Calculated values of density, maximum zone-centre phonon frequency without LO shift and volume per atom are given for 11 crystals of two elements. The calculations used CHGNet 0.3.0 in the chgnet package. Mean atomic masses are taken from the formulae, not from the calculations.

```
crystal              density (g/cm³)  max. phonon at Γ, no LO shift (cm⁻¹)  mean atomic mass (u)  volume per atom (Å³)
CoSi2 (fluorite)               4.956                                 177.4                  38.4                12.856
RuSi2 (fluorite)               5.525                                 126.3                  52.4                15.752
Si3Ge5 (P3m1)                  4.127                                 339.2                  55.9                22.501
Ni3Se2 (R32)                   7.293                                 196.8                  66.8                15.210
TaB2 (P6/mmm)                 12.074                                 625.6                  67.5                 9.287
WC (WC type)                  15.319                                 415.2                  97.9                10.615
HfCo2 (cubic Laves)           12.159                                 152.1                  98.8                13.492
GeTe (R3m)                     6.122                                  46.6                 100.1                27.154
GdZn (CsCl type)               7.808                                  94.5                 111.3                23.672
ErZn (CsCl type)               8.739                                  94.4                 116.3                22.103
AlAu2 (I4/mmm)                13.507                                 216.2                 140.3                17.250
```

The maximum zone-centre phonon frequency without LO shift and the volume per atom broadly run in opposite directions: crystals with a higher maximum zone-centre phonon frequency without LO shift generally have a smaller volume per atom. Compare Si3Ge5 with HfCo2: the maximum zone-centre phonon frequency without LO shift is 339.2 cm⁻¹ against 152.1 cm⁻¹, so higher for Si3Ge5, while the volume per atom of Si3Ge5 is larger, 22.501 Å³ against 13.492 Å³. Of all the entries, GeTe has the largest volume per atom, at 27.154 Å³. The smallest volume per atom, 9.287 Å³, is found for TaB2.